**Densities of states near the Fermi level for a set of crystals that contain tin**

For 8 crystals that contain tin, the table gives densities of states near the Fermi level as calculated with vdW-DF-cx in SIESTA 5.4.2. The crystal structures come from an earlier relaxation with PBE+D3(BJ). The mean atomic mass is not a calculated result but follows from the formula.

| crystal | DOS within 0.2 eV of the Fermi level (states/eV per atom) | mean atomic mass (u) |
|---|---|---|
| Al2SnPbO6 (P-3m1) | 0.114 | 48 |
| CuSnO2 (P4mm) | 0.469 | 54 |
| NbPtSnS6 (Cm) | 0.412 | 67 |
| VSn2Se3S3 (P3m1) | 0.262 | 69 |
| VSnSe4 (P2/m) | 0.555 | 81 |
| Sn2TeSeS2 (P3m1) | 0.236 | 85 |
| ZrSnSe4 (P2/m) | 0.238 | 88 |
| TaSnTe4 (P2/m) | 0.428 | 135 |

In this table, density of states near the Fermi level and mean atomic mass show no clear relation. Of all entries, VSnSe4 has the highest density of states near the Fermi level (0.555 states/eV per atom) and Al2SnPbO6 the lowest (0.114 states/eV per atom).